For 8 crystals of space group P-6m2, the density and mean nearest-neighbour distance have been calculated with CHGNet 0.3.0, using the chgnet package. The results are collected in the table below. Unlike the other columns, the mean atomic mass was not calculated but derived from the formula.

| crystal | density (g/cm³) | mean atomic mass (u) | mean nearest-neighbour distance (Å) |
|---|---|---|---|
| KCaCO3F | 2.537 | 22.60 | 1.79 |
| KMgCO3F | 2.642 | 20.34 | 1.69 |
| KSrCO3F | 2.936 | 29.39 | 1.85 |
| Cd3BiAs2N | 6.168 | 101.44 | 2.51 |
| In2CuGeO6 | 6.342 | 46.18 | 1.96 |
| Nb2CO | 7.414 | 53.46 | 2.26 |
| Mn3Fe3Ge2 | 8.254 | 59.70 | 2.53 |
| LaNi4Cu | 8.372 | 72.87 | 2.53 |

Where the mean nearest-neighbour distance is larger, the density is usually higher too. This does not hold for KCaCO3F and KMgCO3F. The mean nearest-neighbour distance is 1.79 Å for KCaCO3F and 1.69 Å for KMgCO3F, while the density is 2.537 g/cm³ and 2.642 g/cm³, so the density of KCaCO3F is lower. Along KMgCO3F 2.642 g/cm³, KCaCO3F 2.537 g/cm³, KSrCO3F 2.936 g/cm³, where a single element descends its group, the density rises at some steps and falls at others. It should be stated that calculations of this kind do not establish whether all of these crystals can be made, and some of them exist only on paper.